Effective hole mass and band gap of crystals of space group Imm2 that contain nitrogen

This table holds calculated effective hole mass and band gap of 12 crystals of space group Imm2 that contain nitrogen. Method: r2SCAN, program: GPAW 26.7.0.

\begin{tabular}{lrr}
\hline
crystal & hole mass (mₑ) & band gap (eV) \\
\hline
BaSi6N8 & 1.704 & 3.792 \\
SrSi6N8 & 1.502 & 3.729 \\
SrGe6N8 & 1.340 & 3.393 \\
SrSn6N8 & 2.085 & 1.957 \\
Hf3Si3N8 & 2.002 & 1.910 \\
YAl3InN5 & 0.495 & 1.897 \\
AlGaInN3 & 0.434 & 1.601 \\
As3N5 & 1.375 & 1.565 \\
Y3AlInN5 & 0.525 & 1.358 \\
Sc3AlInN5 & 0.498 & 1.267 \\
AlB3P2N2 & 0.919 & 1.189 \\
B3As2N & 0.237 & 0.360 \\
\hline
\end{tabular}

The band gap is largest for BaSi6N8, at 3.792 eV, and smallest for B3As2N, at 0.360 eV. Where the effective hole mass is larger, the band gap is usually larger too.

Compare AlB3P2N2 and AlGaInN3: the effective hole mass is larger for AlB3P2N2 (0.919 mₑ, against 0.434 mₑ), but the band gap is smaller (1.189 eV, against 1.601 eV). A further exception: SrSn6N8 has a larger effective hole mass than BaSi6N8, 2.085 mₑ against 1.704 mₑ, but its band gap is smaller, 1.957 eV against 3.792 eV. Among the 3 crystals that contain silicon, the mean band gap is 3.144 eV. Among the others it is 1.621 eV.